Using VASP 6.6.1 and PBE, we calculated the volume per atom and density for 10 crystals that contain nitrogen, and the table shows the results. Mean atomic masses need no calculations of this kind, since the formula fixes them.

<table>
<tr><th>crystal</th><th>structure</th><th>volume per atom (Å³)</th><th>mean atomic mass (u)</th><th>density (g/cm³)</th></tr>
<tr><td>Ga4AsN3</td><td>Pm-3m</td><td>12.6</td><td>49.5</td><td>6.53</td></tr>
<tr><td>Ga8In4N11</td><td>P1</td><td>13.7</td><td>50.9</td><td>6.18</td></tr>
<tr><td>Zr5N</td><td>F-43m</td><td>21.9</td><td>78.4</td><td>5.95</td></tr>
<tr><td>Ca3WN4</td><td>Pm-3m</td><td>12.7</td><td>45.0</td><td>5.88</td></tr>
<tr><td>Zr3SN4</td><td>P-43m</td><td>16.2</td><td>45.2</td><td>4.63</td></tr>
<tr><td>Ti3SiN</td><td>Pm-3m</td><td>13.6</td><td>37.1</td><td>4.53</td></tr>
<tr><td>V2SiN2</td><td>P4/mmm</td><td>12.0</td><td>31.6</td><td>4.37</td></tr>
<tr><td>B6N</td><td>P-31m</td><td>6.3</td><td>11.3</td><td>2.96</td></tr>
<tr><td>Cs2CaPtC6N6</td><td>Fm-3m</td><td>24.3</td><td>41.1</td><td>2.80</td></tr>
<tr><td>MgSi2N2</td><td>P-3m1</td><td>13.8</td><td>21.7</td><td>2.61</td></tr>
</table>

Look down the table and a trend appears: crystals whose density is higher usually have a mean atomic mass that is higher. The trend does not hold for Ga4AsN3 and Zr5N. With 6.53 g/cm³ against 5.95 g/cm³, Ga4AsN3 is the one whose density is higher, but its mean atomic mass is lower (49.5 u against 78.4 u). Why is Zr5N less dense than Ga4AsN3 when its atoms are heavier? The larger volume per atom, 21.9 Å³ against 12.6 Å³, explains it. Density is simply mean atomic mass divided by volume per atom, and here the volume wins. A further case involves V2SiN2 and Cs2CaPtC6N6: although V2SiN2 has the higher density, 4.37 g/cm³ to the 2.80 g/cm³ of Cs2CaPtC6N6, the mean atomic mass of V2SiN2 is lower, 31.6 u against 41.1 u. The roomier packing of Cs2CaPtC6N6 settles the comparison with V2SiN2. Its volume per atom is 24.3 Å³, while that of V2SiN2 is 12.0 Å³. Because density equals mean atomic mass over volume per atom, this outweighs the heavier atoms of Cs2CaPtC6N6, and Cs2CaPtC6N6 is the less dense crystal. Ga4AsN3 has the highest density in the table, at 6.53 g/cm³, and MgSi2N2 the lowest, at 2.61 g/cm³.